For this sheet I ran r2SCAN calculations in VASP 6.6.1 on 9 point defects in crystals that contain aluminium. The table gives the resulting distance to the site's neighbours, change in volume per atom and maximum gap near the Fermi level.

| crystal | crystal structure | defect | mean distance to neighbours (Å) | change in volume (%) | max. gap near the Fermi level (eV) |
|---|---|---|---|---|---|
| K2NaAlF6 | Fm-3m | Mg-doped, cell of 40 atoms | 2.1306 | 0.51 | 7.8 |
| YAlO3 | R-3c | 8.33% N | 1.9352 | 1.08 | 3.5 |
| Al2InN3 | Cmc2_1 | Zn-doped, cell of 24 atoms | 2.0176 | 1.26 | 2.0 |
| AlAs | zinc blende | Si-doped, cell of 54 atoms | 2.4302 | 0.14 | 1.6 |
| AlGaIn2P4 | P-4m2 | Hg-doped, cell of 32 atoms | 2.5415 | 1.25 | 1.5 |
| Al4In2As3P3 | Cm | 16.7% Si | 2.5219 | 0.75 | 1.3 |
| AlGaInAs3 | Imm2 | 16.7% Se | 2.6464 | 2.91 | 0.7 |
| AlIn2As3 | Imm2 | Hg-doped, cell of 30 atoms | 2.6295 | 1.38 | 0.6 |
| YSc2Al2N5 | R3m | Zr-doped, cell of 40 atoms | 2.2205 | 0.13 | 0.4 |

The distance to the site's neighbours and the maximum gap near the Fermi level tend to move in opposite directions: where the distance to the site's neighbours is larger, the maximum gap near the Fermi level is mostly smaller. The tendency does not hold for Hg-doped AlGaIn2P4 and Zr-doped YSc2Al2N5: although the distance to the site's neighbours of Hg-doped AlGaIn2P4 (2.5415 Å) is larger than that of Zr-doped YSc2Al2N5 (2.2205 Å), the maximum gap near the Fermi level of Hg-doped AlGaIn2P4 (1.5 eV) is larger than that of Zr-doped YSc2Al2N5 (0.4 eV). Among these crystals, the maximum gap near the Fermi level of Mg-doped K2NaAlF6 is largest, at 7.8 eV, while that of Zr-doped YSc2Al2N5 is smallest, at 0.4 eV. Averaged over the 5 crystals that contain indium, the maximum gap near the Fermi level is 1.2 eV. The remaining crystals average 3.3 eV.